Crystals of space group P-3m1, Debye temperatures

I calculated the Debye temperatures of 15 crystals of space group P-3m1 with PET-OMAD-S in UPET 0.3.1, and the table below lists the results. Unlike the other columns, the mean atomic mass is not computed but read off the formula.

```
crystal    elastic Debye temperature (K)  mean atomic mass (u)
La2SeO2                           296.34                 77.76
Cs3Br2Cl                          141.76                 99.00
Ca3Bi2                            163.39                107.64
Mg3Bi2                            182.77                 98.17
InAu2Sn                           166.80                156.87
Al3Co2Rh                          544.17                 50.29
GeSn2S3                           282.33                 67.70
NaAgCl2                           209.44                 50.44
Al2InPt                           236.26                 90.97
Al3Cu                             360.54                 36.12
InCu2Au                           194.09                109.72
ZrMo3C2N2                         659.31                 53.89
Y3ZnAg2                           240.45                 91.31
Zr2VC3                            745.22                 44.90
Cs3BrCl2                          149.57                 91.59
```

Zr2VC3 has the highest Debye temperature in the table (745.22 K), and Cs3Br2Cl has the lowest Debye temperature (141.76 K). I see a tendency for the mean atomic mass to be lower where the Debye temperature is higher. I note InCu2Au as an exception. Against Cs3BrCl2, it has the higher Debye temperature (194.09 K against 149.57 K), while its mean atomic mass is higher (109.72 u against 91.59 u).